The values of net spin moments per atom below were calculated, not measured. They cover 17 crystals that contain cobalt and were obtained with r2SCAN in VASP 6.6.1. All structures come from an earlier relaxation with PBE. The formula of each crystal fixes its mean atomic mass. The calculations play no part in it.

| crystal | structure | net moment per atom (μB) | mean atomic mass (u) |
|---|---|---|---|
| FeCo3Pt3Mo | P-4m2 | 1.054 | 114 |
| CoCl2 | I-42d | 1.000 | 43 |
| CoRu3Si4 | Pm | 0.124 | 59 |
| Fe4Co3Ni | P4/mmm | 2.279 | 57 |
| TiCoGe | P-62m | 0.207 | 60 |
| MnCoPd3Pt3 | P-4m2 | 1.038 | 127 |
| Co4B3 | C2/c | 0.543 | 38 |
| Co5Pd | P-6m2 | 1.555 | 67 |
| CoCu2Pt | Cmmm | 0.554 | 95 |
| EuAl9Co2 | P6/mmm | 0.586 | 43 |
| CoRh | P4/mmm | 1.492 | 81 |
| FeCo2Pt | Cm | 1.792 | 92 |
| CoPdPt | P3m1 | 0.914 | 120 |
| V8CoNi3 | Pm-3m | 0.840 | 54 |
| Fe5Co4Pt | P4/mmm | 2.265 | 71 |
| FeCo | WC type | 2.273 | 57 |
| La2MnCoSn2 | P-4m2 | 0.937 | 105 |

No clear pattern links the net spin moment per atom to the mean atomic mass in this set. Of all entries, Fe4Co3Ni has the largest net spin moment per atom (2.279 μB). CoRu3Si4 has the smallest (0.124 μB). The mean net spin moment per atom is 1.933 μB among the 5 crystals that contain iron. It is 0.816 μB among the others.